### Calculated formation energy and volume per atom for crystals of space group Pnma

The table lists formation energy and volume per atom for 11 crystals of space group Pnma, calculated with PET-MAD-S 1.6 in UPET.

| crystal | formation energy (eV/atom) | volume per atom (Å³) |
|---|---|---|
| ThS2 | −2.38 | 22.253 |
| Ca3PN | −1.25 | 20.774 |
| MoP | −0.61 | 14.485 |
| BaPb2 | −0.61 | 38.435 |
| Pd3P | −0.52 | 14.627 |
| BaCaPb4 | −0.51 | 33.779 |
| PbAs2S4 | −0.30 | 23.860 |
| SnAs2S4 | −0.23 | 23.920 |
| ZrPb | −0.17 | 24.624 |
| GeAs2S4 | −0.17 | 24.024 |
| MgAgN | −0.04 | 13.237 |

The formation energy ranges from −2.38 eV/atom for ThS2 up to −0.04 eV/atom for MgAgN. In this table, the volume per atom and the formation energy are not related in any clear way.